### Distance to the site's neighbours, change in volume per atom and substitution energy of point defects in crystals that contain selenium

This table reports calculated distance to the site's neighbours, change in volume per atom and substitution energy for 12 point defects in crystals that contain selenium. The calculations were made with rev-vdW-DF2 in CP2K 2026.2.

| crystal | crystal structure | defect | mean distance to neighbours (Å) | change in volume (%) | substitution energy (eV) |
|---|---|---|---|---|---|
| WSeS | P-3m1 | N-doped, +1.5% biaxial strain in the (0001) plane, cell of 24 atoms | 2.01 | -0.44 | 1.48 |
| TaSn2Se4S2 | P3m1 | N-doped, cell of 36 atoms | 2.04 | -0.44 | 0.60 |
| TaMoSe2S2 | P-6m2 | Cl-doped, −3% biaxial strain in the (0001) plane, cell of 24 atoms | 2.51 | -0.64 | 0.97 |
| TaWSe2S2 | P3m1 | Cl-doped, cell of 24 atoms | 2.51 | -1.39 | 0.88 |
| TiSnSe2S2 | P2/m | Nb-doped, cell of 24 atoms | 2.53 | -1.80 | -2.29 |
| HfTiSe4 | P-3m1 | Al-doped, cell of 24 atoms | 2.59 | -1.63 | 2.46 |
| Pt3Se4S2 | P3m1 | Cl-doped, cell of 36 atoms | 2.61 | 0.53 | 0.42 |
| TaSe2 | P6_3/mmc | Nb-doped, cell of 24 atoms | 2.63 | 0.09 | -0.12 |
| HfSnSe4 | P-3m1 | In-doped, cell of 24 atoms | 2.79 | -0.63 | 3.60 |
| TaWMo2Se8 | Pmm2 | I-doped, cell of 24 atoms | 2.79 | 0.44 | 1.07 |
| TaTeSe | P-6m2 | Nb-doped, cell of 24 atoms | 2.82 | 0.01 | -0.37 |
| TiSn2Se5S | Cm | Bi-doped, cell of 27 atoms | 2.87 | 1.56 | 0.32 |

Sorting the crystals by substitution energy does not bring their distances to the site's neighbours into any recognizable pattern. Each defect is neutral, and its energy is stated for atoms exchanged with the pure elements.